## Calculated minimum direct gap, ionisation energy and electron affinity for films that contain indium

This table gives calculated values of the minimum direct gap, ionisation energy and electron affinity for 10 films that contain indium, obtained with LDA in PySCF 2.15.1. The structures were not relaxed with the method used here but were obtained earlier with PBE.

```
crystal         crystal structure                     film  minimum direct gap (eV)  ionisation energy (eV)  electron affinity (eV)
YScInN3(010)                    –    7 Å, Y at the surface                      1.3                     4.3                     3.2
Li4In2Te3(111)                  –  11 Å, In at the surface                      1.8                     4.6                     3.0
InAs(110)             zinc blende                   13.1 Å                      0.4                     5.0                     4.6
InBP2(11-20)                 P3m1                    7.3 Å                      1.0                     5.1                     4.5
AlInSbAs(110)              P222_1                   13.1 Å                      0.8                     5.1                     4.3
InSb(11-20)              wurtzite                    4.7 Å                      1.4                     5.2                     3.8
InP(110)              zinc blende                   10.5 Å                      0.9                     5.4                     4.5
AlIn2As2P(010)                 Cm                    4.2 Å                      1.8                     5.5                     3.8
AlInAs2(11-20)                R3m                    4.2 Å                      1.8                     5.7                     3.9
Al2InP3(11-20)               P3m1                    6.0 Å                      0.6                     5.7                     5.1
```

In most of the table, where the minimum direct gap is larger, the electron affinity is smaller. Compare AlInAs2(11-20) (minimum direct gap 1.8 eV, electron affinity 3.9 eV) with YScInN3(010) (minimum direct gap 1.3 eV, electron affinity 3.2 eV). The minimum direct gap is larger for AlInAs2(11-20), but the electron affinity is larger, contrary to the tendency.